## Calculated effective electron mass and minimum direct gap for crystals of three elements

In this exercise we look at 13 crystals of three elements. For each one, the effective electron mass and minimum direct gap were calculated with PBEsol+D3, using GPAW 26.7.0.

```json
[
  {"crystal": "CaSO4 (F-43m)", "electron mass (mₑ)": 0.70, "minimum direct gap (eV)": 5.2},
  {"crystal": "H4NF (P6_3mc)", "electron mass (mₑ)": 0.62, "minimum direct gap (eV)": 6.6},
  {"crystal": "Ga4SeS3 (P3m1)", "electron mass (mₑ)": 0.52, "minimum direct gap (eV)": 1.3},
  {"crystal": "Al2CdS4 (spinel)", "electron mass (mₑ)": 0.45, "minimum direct gap (eV)": 2.5},
  {"crystal": "Al2SeS (R3m)", "electron mass (mₑ)": 0.43, "minimum direct gap (eV)": 2.3},
  {"crystal": "Ga2PBr (R3m)", "electron mass (mₑ)": 0.37, "minimum direct gap (eV)": 1.3},
  {"crystal": "LiGaS2 (R3m)", "electron mass (mₑ)": 0.35, "minimum direct gap (eV)": 1.6},
  {"crystal": "CsNa2P (Heusler)", "electron mass (mₑ)": 0.32, "minimum direct gap (eV)": 1.1},
  {"crystal": "GaIn3H12 (R-3m)", "electron mass (mₑ)": 0.27, "minimum direct gap (eV)": 1.8},
  {"crystal": "Al2HgS4 (spinel)", "electron mass (mₑ)": 0.14, "minimum direct gap (eV)": 1.5},
  {"crystal": "Al4Sb3As (Amm2)", "electron mass (mₑ)": 0.13, "minimum direct gap (eV)": 0.5},
  {"crystal": "CsNa2As (Heusler)", "electron mass (mₑ)": 0.08, "minimum direct gap (eV)": 0.7},
  {"crystal": "GaIn2P3 (Imm2)", "electron mass (mₑ)": 0.07, "minimum direct gap (eV)": 0.9}
]
```

Of all the crystals listed, CaSO4 has the largest effective electron mass, 0.70 mₑ, while GaIn2P3 has the smallest, 0.07 mₑ. Now compare minimum direct gap with effective electron mass. On the whole, the crystals with a larger minimum direct gap are also the ones whose effective electron mass is larger. Compare GaIn3H12 and Ga4SeS3. GaIn3H12 has the larger minimum direct gap, 1.8 eV against 1.3 eV. But its effective electron mass, 0.27 mₑ, is smaller than the 0.52 mₑ of Ga4SeS3.